Work function and mean nearest-neighbour distance across films that contain germanium

For 6 films that contain germanium, the work function and mean nearest-neighbour distance were calculated with PBE, using the unnamed code. The results are collected in the table that follows.

| crystal | crystal structure | film | work function (eV) | mean nearest-neighbour distance (Å) |
|---|---|---|---|---|
| Ta3SiGe5(001) | C2 | 6.8 Å | 4.33 | 2.662 |
| BaMnCoGe2(010) | Fdd2 | 5.3 Å | 2.73 | 2.571 |
| CaLaCu4Ge4(010) | C2/m | 8.4 Å | 3.97 | 2.567 |
| SiGe2Pb(010) | Cm | 8.4 Å | 4.56 | 2.523 |
| W2MoSi4Ge2(010) | Imm2 | 4.9 Å | 4.73 | 2.504 |
| NiRuGe2(100) | P2_1 | 4.8 Å | 4.47 | 2.429 |

- Among these crystals, Ta3SiGe5(001) has the largest mean nearest-neighbour distance, at 2.662 Å, and NiRuGe2(100) the smallest, at 2.429 Å.
- As a rule, though not without exceptions, the work function falls as the mean nearest-neighbour distance rises.
- The tendency does not hold everywhere. For Ta3SiGe5(001), the mean nearest-neighbour distance is 2.662 Å, above the 2.571 Å of BaMnCoGe2(010), but the work function of Ta3SiGe5(001), 4.33 eV, is larger than that of BaMnCoGe2(010), 2.73 eV.
- Although their mean nearest-neighbour distances are almost equal (2.571 Å for BaMnCoGe2(010), 2.567 Å for CaLaCu4Ge4(010)), the two differ markedly in work function, at 2.73 eV and 3.97 eV.